## Films with (110) faces: work function and density of states near the Fermi level

We ran r2SCAN calculations in VASP on 10 films with (110) faces, and the table shows the resulting work function and density of states near the Fermi level. These calculations start from structures that had already been relaxed with PBEsol.

| crystal | crystal structure | film | work function (eV) | DOS within 0.2 eV of the Fermi level (states/eV per atom) |
|---|---|---|---|---|
| Ti4CN3(110) | P4/mmm | 8.5 Å | 3.034 | 0.36 |
| Ti(110) | fcc | 5.7 Å | 3.285 | 1.37 |
| LaMg3(110) | Fm-3m | 10.5 Å | 3.597 | 0.65 |
| La5Al3Ge5Sn2(110) | – | 8 Å, Sn at the surface | 3.659 | 0.46 |
| ScAl(110) | CsCl type | 21.3 Å | 3.715 | 0.45 |
| LiAl2Rh(110) | Heusler | 8.5 Å | 3.837 | 0.41 |
| Al2Pt(110) | – | 8 Å, Al at the surface | 4.523 | 0.41 |
| NiRuSi2(110) | P4/mmm | 6.2 Å | 4.779 | 0.48 |
| VIr(110) | P4/mmm | 11.5 Å | 4.782 | 1.03 |
| FeRh(110) | – | 8 Å, Fe at the surface | 4.819 | 0.54 |

Looking at the density of states near the Fermi level, the values span from 0.36 states/eV per atom for Ti4CN3(110) to 1.37 states/eV per atom for Ti(110). No clear trend links the work function to the density of states near the Fermi level in the data shown here. Splitting the table helps here: the 4 crystals that contain aluminium reach a mean density of states near the Fermi level of 0.43 states/eV per atom, and the remaining ones 0.74 states/eV per atom.